The table below lists the minimum optical phonon frequency and Debye temperature of 7 crystals of space group C2, all calculated with EAM in LAMMPS.

```json
[
  {"crystal": "W3Mo5", "min. optical phonon at Γ (cm⁻¹)": 101, "elastic Debye temperature (K)": 421},
  {"crystal": "CoNiCu", "min. optical phonon at Γ (cm⁻¹)": 130, "elastic Debye temperature (K)": 420},
  {"crystal": "Co3NiCu4", "min. optical phonon at Γ (cm⁻¹)": 122, "elastic Debye temperature (K)": 398},
  {"crystal": "CoCu", "min. optical phonon at Γ (cm⁻¹)": 121, "elastic Debye temperature (K)": 389},
  {"crystal": "Co4Ag", "min. optical phonon at Γ (cm⁻¹)": 61, "elastic Debye temperature (K)": 326},
  {"crystal": "CoNi3Pd2", "min. optical phonon at Γ (cm⁻¹)": 84, "elastic Debye temperature (K)": 319},
  {"crystal": "FeNi2Pd2Pt", "min. optical phonon at Γ (cm⁻¹)": 84, "elastic Debye temperature (K)": 300}
]
```

- Of all crystals in the table, W3Mo5 has the highest Debye temperature (421 K) and FeNi2Pd2Pt the lowest Debye temperature (300 K).
- There is a rough trend that the minimum optical phonon frequency is higher where the Debye temperature is higher.
- The trend breaks for W3Mo5 and Co3NiCu4. W3Mo5 has a Debye temperature of 421 K and Co3NiCu4 one of 398 K, yet the minimum optical phonon frequency is 101 cm⁻¹ for W3Mo5 and 122 cm⁻¹ for Co3NiCu4, so lower for W3Mo5.
- Crystals that contain copper (3 of them) have a mean Debye temperature of 402 K, compared with 342 K for the others.